Point defects in crystals that contain cobalt: calculated maximum shift of a host atom and outward shift of the neighbours

For 9 point defects in crystals that contain cobalt, the maximum shift of a host atom and outward shift of the neighbours given below were calculated with MACE-MPA-0 using MACE 0.3.16.

```
crystal     crystal structure                                                               defect  max. shift of a host atom (Å)  mean outward shift of neighbours (Å)
Co2AuSn                  Pmmm  Sn vacancy, +1% biaxial strain in the (100) plane, cell of 31 atoms                          0.948                                 -0.30
CoSi                    P2_13                                  Co-on-Si antisite, cell of 32 atoms                          0.120                                  0.00
CoNiPt2Si4                 Pm                           Si vacancy (site 2 of 4), cell of 31 atoms                          0.114                                  0.02
Co9S8                   Fm-3m                     Co-on-S antisite (4-fold site), cell of 34 atoms                          0.099                                  0.10
MnBe2Co               Heusler                                  Mn-on-Be antisite, cell of 32 atoms                          0.068                                  0.04
Co2Si                    Pnma                                  Co-on-Si antisite, cell of 24 atoms                          0.065                                  0.01
CoPt                   P4/mmm                                  Pt-on-Co antisite, cell of 32 atoms                          0.054                                  0.05
Fe4CoNi3                 Cmmm           Ni vacancy (next to 2 Co, 8 Fe and 2 Ni), cell of 31 atoms                          0.035                                 -0.02
CoNiCu                   P3m1                                  Co-on-Ni antisite, cell of 27 atoms                          0.010                                  0.00
```

The maximum shift of a host atom does not follow the outward shift of the neighbours in any clear way here.